Calculated volume per atom, formation energy and density of crystals that contain cerium

For 11 crystals that contain cerium, the volume per atom, formation energy and density were calculated with PBE using GPAW 26.7.0. The results are collected in the following table. The mean atomic mass requires no calculation of the crystal, as it is fixed by the chemical formula.

| crystal | volume per atom (Å³) | mean atomic mass (u) | formation energy (eV/atom) | density (g/cm³) |
|---|---|---|---|---|
| CeNi4Pb (Cmmm) | 16.29 | 97.02 | −0.2137 | 9.89 |
| CeFeIrP2 (I-4m2) | 16.07 | 90.03 | −0.9316 | 9.30 |
| CeLuSn6 (P4/mmm) | 26.00 | 128.42 | −0.4174 | 8.20 |
| Ce3HfO8 (P4/mmm) | 12.95 | 60.57 | −3.3738 | 7.77 |
| Ce2YO3 (P-3m1) | 15.01 | 69.52 | −2.8553 | 7.69 |
| CeGa6Pd (P4/mmm) | 19.17 | 83.11 | −0.4849 | 7.20 |
| Ce3ZrO8 (P4/mmm) | 12.97 | 53.30 | −3.3767 | 6.82 |
| SrCePdO4 (I4mm) | 14.65 | 56.88 | −2.0802 | 6.45 |
| CeTi2Sn2Sb (P4mm) | 25.72 | 99.17 | −0.2619 | 6.40 |
| CeTeO (half-Heusler) | 25.46 | 94.57 | −1.2119 | 6.17 |
| LaCeCl6 (P-6) | 26.90 | 61.47 | −2.3670 | 3.79 |

A larger volume per atom mostly goes together with a higher mean atomic mass in this table. Not every pair follows the trend, however. LaCeCl6 has a larger volume per atom than CeNi4Pb, with 26.90 Å³ compared with 16.29 Å³, but its mean atomic mass of 61.47 u is lower than the 97.02 u of CeNi4Pb. Averaged over the 5 crystals that contain oxygen, the volume per atom is 16.21 Å³. For the others, the average is 21.69 Å³. Of the crystals in the table, LaCeCl6 has the largest volume per atom at 26.90 Å³, and Ce3HfO8 the smallest at 12.95 Å³.